Computed longitudinal speed of sound, elastic constant C12 and Poisson's ratio of crystals of space group P-3m1 that contain oxygen

Below are longitudinal speed of sound, elastic constant C12 and Poisson's ratio of 19 crystals of space group P-3m1 that contain oxygen. They come from MACE-MPA-0+D3(BJ) calculations run in MACE. These results do not tell us whether every crystal here can be made. Some of them exist only on paper.

```
crystal       longitudinal speed of sound (km/s)  C12 (GPa)  Poisson's ratio
Sc2CdSnO6                                  4.807     116.59            0.388
BaHfP2O8                                   5.117      84.18            0.262
GaInCu2O4                                  5.535      81.99            0.355
LaIn2PO6                                   5.539     130.17            0.358
AlInCu2O4                                  5.790      81.23            0.360
ScGaCu2O4                                  5.967      71.65            0.355
LaLuAl2O6                                  6.205     118.02            0.322
BaSr2Hf3O9                                 6.235      98.11            0.252
Mg3ZnGe2O8                                 6.395      92.81            0.324
Sc2GaInO6                                  6.551     188.23            0.370
AlGaCu2O4                                  6.663      85.56            0.324
Ce2TiO6                                    6.675     149.51            0.344
ScGa2InO6                                  6.925     139.91            0.309
Mg3ZnSi2O8                                 7.087      97.73            0.324
Ba2SrZrTi2O9                               7.223     100.64            0.251
BaSr2ZrTi2O9                               7.441     106.37            0.255
Ba2SrTi3O9                                 7.594     107.12            0.243
YScAl2O6                                   8.396     130.77            0.290
Li2MgO2                                    9.131      73.66            0.208
```

The longitudinal speed of sound and the elastic constant C12 show no clear relation in this table. The highest elastic constant C12 belongs to Sc2GaInO6. The lowest belongs to ScGaCu2O4. Averaged over the 4 crystals that contain copper, the elastic constant C12 is 80.11 GPa. The remaining crystals give 115.59 GPa.